# Minimum direct gap, formation energy and effective hole mass of crystals that contain sulfur

The minimum direct gap, formation energy and effective hole mass of 6 crystals that contain sulfur were calculated with GPAW 26.7.0 at the PBE level and are collected in the table.

```
crystal,structure,minimum direct gap (eV),formation energy (eV/atom),hole mass (mₑ)
Mg2Pb4SeS5,P3m1,1.63,-0.69,1.24
Zn5PbSe3S3,P3m1,1.29,-0.65,0.48
CsLiS2,P3m1,1.24,-0.73,2.08
Ge5Se2S3,Imm2,0.81,-0.23,0.13
Cd6TeSe2S3,P31m,0.52,-0.60,0.21
ZnCd5Se5S,Pm,0.51,-0.63,0.17
```

- Of these crystals, Mg2Pb4SeS5 has the largest minimum direct gap, at 1.63 eV, whilst ZnCd5Se5S has the smallest minimum direct gap, at 0.51 eV.
- The effective hole mass generally follows the minimum direct gap: where one is larger, the other is usually larger.
- One exception is Mg2Pb4SeS5, whose minimum direct gap of 1.63 eV is larger than the 1.24 eV of CsLiS2, whilst its effective hole mass, 1.24 mₑ, is smaller than 2.08 mₑ.